**Maximum atomic spin moment and lattice parameter a in crystals of space group P6_3/m that contain boron, computed values**

This table holds the maximum atomic spin moment and lattice parameter a of 9 crystals of space group P6_3/m that contain boron. The numbers come from PBE calculations run in VASP.

```
crystal    max. spin moment of an atom (μB)  a (Å)
CrIr3B4                                2.86  7.492
VIr3B4                                 1.46  7.455
VPt3Si3B                               1.30  8.049
La3V2B3C3                              0.53  8.820
ZrCo3B4                                0.00  7.264
ZrCo3B3C                               0.00  7.176
VRu3B4                                 0.00  7.263
HfCo3B4                                0.00  7.243
HfNi3B4                                0.00  7.377
```

- As a rule, a larger maximum atomic spin moment comes with a larger lattice parameter a. There may be exceptions.
- Take CrIr3B4 and La3V2B3C3. The maximum atomic spin moment of CrIr3B4 is larger (2.86 μB vs. 0.53 μB), but its lattice parameter a is smaller (7.492 Å vs. 8.820 Å). This goes against the trend.
- Of the crystals listed, 4 contain vanadium. Their lattice parameter a averages 7.897 Å, against 7.310 Å for the others.